**Calculated lattice parameter b, volume per atom, lattice parameter c and effective hole mass for crystals of space group P-1**

For 9 crystals of space group P-1, lattice parameter b, volume per atom, lattice parameter c and effective hole mass were computed with LDA, using VASP, and are collected below.

| crystal | b (Å) | volume per atom (Å³) | c (Å) | hole mass (mₑ) |
|---|---|---|---|---|
| KLi4TaO5 | 5.8005 | 10.328 | 8.01 | 1.98 |
| ZrHfSiGeO8 | 5.4503 | 10.392 | 5.45 | 1.68 |
| HfSiGePbO8 | 5.4763 | 10.618 | 5.48 | 1.62 |
| HfGe2SnO8 | 5.4432 | 10.559 | 5.45 | 1.57 |
| HfGeSn2O8 | 5.5807 | 11.279 | 5.59 | 1.53 |
| HfSiGeSnO8 | 5.4158 | 10.216 | 5.42 | 1.48 |
| VCdBiO6 | 6.7872 | 12.940 | 7.49 | 1.47 |
| Ca4Hf3SnO12 | 5.6576 | 12.133 | 7.84 | 0.98 |
| Sn3Se2S4 | 6.3972 | 22.831 | 6.86 | 0.62 |

- KLi4TaO5 has the largest effective hole mass of the set, 1.98 mₑ, while the smallest effective hole mass is that of Sn3Se2S4, 0.62 mₑ.
- Sorting by effective hole mass roughly reverses the order by volume per atom, with a larger effective hole mass usually meaning a smaller volume per atom.
- An exception is HfSiGePbO8 against HfSiGeSnO8. Its effective hole mass is larger (1.62 mₑ against 1.48 mₑ), yet its volume per atom is larger (10.618 Å³ against 10.216 Å³).
- The 5 crystals that contain tin have a mean effective hole mass of 1.24 mₑ, against 1.69 mₑ for the rest.